Crystals that contain titanium, calculated formation energy, volume per atom and density of states near the Fermi level

The table holds formation energy, volume per atom and density of states near the Fermi level for 8 crystals that contain titanium. The values come from OFR2 calculations run in VASP. Mean atomic mass comes from the formula alone, not from the calculations.

| crystal | structure | formation energy (eV/atom) | volume per atom (Å³) | DOS within 0.2 eV of the Fermi level (states/eV per atom) | mean atomic mass (u) |
|---|---|---|---|---|---|
| Ti3NO2 | P-3m1 | -2.328 | 9.577 | 0.5 | 32 |
| Ti3SbO2 | P-3m1 | -1.644 | 12.712 | 0.8 | 50 |
| Ti3AsO2 | P-3m1 | -1.796 | 11.803 | 0.8 | 42 |
| Ti2Nb | Cmcm | 0.091 | 17.290 | 1.3 | 63 |
| Ti7Ir | Pm-3 | -0.186 | 16.064 | 1.9 | 66 |
| Ti2AlC | R-3m | -0.762 | 13.793 | 0.4 | 34 |
| Ti3PO2 | P-3m1 | -1.888 | 11.364 | 0.7 | 34 |
| Ti2Cr2C3 | C2/m | -0.610 | 10.356 | 0.7 | 34 |

The highest density of states near the Fermi level in the table belongs to Ti7Ir (1.9 states/eV per atom), the lowest to Ti2AlC (0.4 states/eV per atom). Crystals with a higher mean atomic mass mostly have a higher density of states near the Fermi level as well. An exception: Ti2AlC, with mean atomic mass 34 u, has a density of states near the Fermi level of 0.4 states/eV per atom, while Ti3NO2, with mean atomic mass 32 u, has 0.5 states/eV per atom. So Ti2AlC has the higher mean atomic mass, but its density of states near the Fermi level is lower.